The 8 crystals of space group R-3 in the table below were treated with PBE+D3(BJ) in VASP, and their calculated lattice parameter a, maximum zone-centre phonon frequency without LO shift and density are listed.

```
crystal,a (Å),"max. phonon at Γ, no LO shift (cm⁻¹)",density (g/cm³)
AlBiO3,5.04,703,6.8
BiI3,7.53,137,5.8
ZrHf2S6,6.25,330,5.5
AsI3,7.08,199,5.2
SbI3,7.39,165,5.2
PI3,7.00,289,4.7
SbBr3,7.01,197,4.5
SbCl3,7.13,324,2.9
```

Of the crystals considered, AlBiO3 has the highest maximum zone-centre phonon frequency without LO shift, at 703 cm⁻¹, whereas BiI3, at 137 cm⁻¹, has the lowest. A higher maximum zone-centre phonon frequency without LO shift is, on the whole, accompanied by a smaller lattice parameter a. SbCl3 and SbBr3 depart from this pattern: with 324 cm⁻¹ against 197 cm⁻¹, SbCl3 has the higher maximum zone-centre phonon frequency without LO shift, yet its lattice parameter a of 7.13 Å is larger than the 7.01 Å found for SbBr3. Of the crystals in the table, 4 contain iodine. Their mean maximum zone-centre phonon frequency without LO shift is 198 cm⁻¹, whereas the remaining crystals average 388 cm⁻¹.